**Calculated formation energy and volume per atom of crystals that contain lead**

The formation energy and volume per atom given here for 17 crystals that contain lead are calculated values, obtained with PET-OMAD-S in UPET.

| crystal | structure | formation energy (eV/atom) | volume per atom (Å³) |
|---|---|---|---|
| CsAgPb2I6 | P4/mmm | -0.590 | 46.46 |
| SnPb3Te2Se2 | Cm | -0.408 | 30.86 |
| AgPbAs | P4_2/mmc | 0.236 | 27.52 |
| GePbC2 | P-4m2 | 1.021 | 14.77 |
| Sc3GaPb | Pm-3m | -0.226 | 24.98 |
| TaGe2Pb | Pmm2 | 0.685 | 25.03 |
| GeSnPb3C3 | R3m | 1.109 | 20.38 |
| SiGe2Sn2Pb3 | Fmm2 | 0.219 | 31.78 |
| GeSnPb3C3 | P3m1 | 1.165 | 20.59 |
| Pb8TeSeS6 | R-3m | -0.518 | 26.95 |
| Cd3Pb9Te6Se4S2 | C2/m | -0.423 | 28.74 |
| Ti3Pb | P6_3/mmc | -0.129 | 17.93 |
| CsPbBr2Cl | P4/mmm | -1.439 | 38.76 |
| Au2PbSbP | Amm2 | 0.066 | 25.09 |
| GePb2C | R3m | 1.034 | 24.59 |
| Pb5TeSe2S2 | Amm2 | -0.476 | 28.54 |
| Pb4Se3S | I4/mmm | -0.529 | 27.78 |

The volume per atom ranges from 14.77 Å³ for GePbC2 to 46.46 Å³ for CsAgPb2I6. A higher formation energy is in general accompanied by a smaller volume per atom. An exception is formed by SiGe2Sn2Pb3 and Pb8TeSeS6: SiGe2Sn2Pb3 has the higher formation energy (0.219 eV/atom against -0.518 eV/atom), yet its volume per atom is larger (31.78 Å³ against 26.95 Å³). Likewise, AgPbAs is found to have a higher formation energy than Sc3GaPb, 0.236 eV/atom as opposed to -0.226 eV/atom, while its volume per atom is nevertheless larger, with 27.52 Å³ for AgPbAs and 24.98 Å³ for Sc3GaPb.